We calculated the mean nearest-neighbour distance, ionisation energy and electron affinity of 15 films that contain sulfur with PBEsol, using VASP. The results are shown in the table below.

```
crystal           crystal structure                   film  mean nearest-neighbour distance (Å)  ionisation energy (eV)  electron affinity (eV)
MgCdSeS(11-20)                  R3m                  4.2 Å                                2.430                   6.236                     3.6
Zn4CdS5(11-20)                  R3m                  3.8 Å                                2.261                   6.065                     3.5
CdPbSeS(11-20)                  R3m                  8.1 Å                                2.602                   4.896                     3.7
Cd2SeS(11-20)                  R-3m                  3.9 Å                                2.513                   5.288                     4.3
MnSbS2Br(010)                  C2/m                  7.6 Å                                2.465                   5.168                     4.5
ZnHgS2(11-20)                     –  8 Å, S at the surface                                2.332                   5.872                     4.5
MgZn3SeS3(010)                   Cm                  3.9 Å                                2.277                   6.319                     3.2
Zn2BeSeS2(11-20)               P3m1                  7.5 Å                                2.193                   5.938                     3.3
Cd4Te2SeS(010)                   Cm                 11.0 Å                                2.598                   5.426                     4.3
ZnCdSeS(010)                 Pmc2_1                  7.0 Å                                2.393                   5.771                     4.0
Mg5TeS4(11-20)                 R-3m                  5.7 Å                                2.561                   4.327                     4.2
Zn3Hg2SeS4(010)                Imm2                  5.9 Å                                2.357                   5.357                     4.2
V4GaS8(001)                   F-43m                  4.8 Å                                2.267                   5.238                     5.2
Li2S(110)              antifluorite                 16.0 Å                                2.418                   5.393                     2.0
BaAg2S2(11-20)                P-3m1                  6.5 Å                                2.606                   3.943                     2.8
```

Among these crystals, the ionisation energy is highest for MgZn3SeS3(010), where it reaches 6.319 eV. It is lowest for BaAg2S2(11-20), at 3.943 eV. There is a tendency in the table: where the ionisation energy is higher, the mean nearest-neighbour distance is usually smaller. It is a tendency, not a strict law, so some crystals may not follow it. MgCdSeS(11-20) does not follow this pattern. Its ionisation energy of 6.236 eV is higher than the 5.238 eV of V4GaS8(001), yet its mean nearest-neighbour distance, 2.430 Å, is larger than that of V4GaS8(001) (2.267 Å). Likewise, MgZn3SeS3(010) and Zn2BeSeS2(11-20) do not fit the tendency. The ionisation energy of MgZn3SeS3(010) (6.319 eV) is higher than that of Zn2BeSeS2(11-20) (5.938 eV), while the mean nearest-neighbour distance of MgZn3SeS3(010) (2.277 Å) is larger than the mean nearest-neighbour distance of Zn2BeSeS2(11-20) (2.193 Å). The 6 crystals that contain zinc have a mean ionisation energy of 5.887 eV, while the rest have a mean of 5.102 eV.